The table below lists work function, surface energy and density of states near the Fermi level for 8 films that contain cobalt, calculated with PBEsol in the unnamed plane-wave code.

```
crystal         crystal structure    film  work function (eV)  surface energy (J/m²)  DOS within 0.2 eV of the Fermi level (states/eV per atom)
CoPd(11-20)               WC type   6.6 Å                 4.7                    2.1                                                        1.3
CoMo(101)                  P4/mmm  17.0 Å                 5.1                    2.9                                                        0.9
CoRu(110)                  P4/mmm   7.2 Å                 5.1                    3.2                                                        1.5
CoNiSi2(010)               Pmc2_1  23.0 Å                 4.3                    3.3                                                        0.4
CoNiSi4(10-10)               R-3m   4.4 Å                 4.6                    2.0                                                        0.4
AlCo(001)                    C2/m   7.8 Å                 4.4                    2.2                                                        0.8
CoRh(001)                    C2/m   3.9 Å                 5.0                    2.6                                                        1.4
Co4SiGe3(010)                  Cm   5.5 Å                 4.8                    2.0                                                        1.0
```

The 3 entries that contain silicon have an average work function of 4.6 eV, compared with 4.9 eV for all other entries. The table shows a tendency for density of states near the Fermi level to be higher where work function is larger. The tendency does not hold for CoMo(101) and CoPd(11-20). With work function values of 5.1 eV and 4.7 eV, the density of states near the Fermi level of CoMo(101) is lower: 0.9 states/eV per atom against 1.3 states/eV per atom.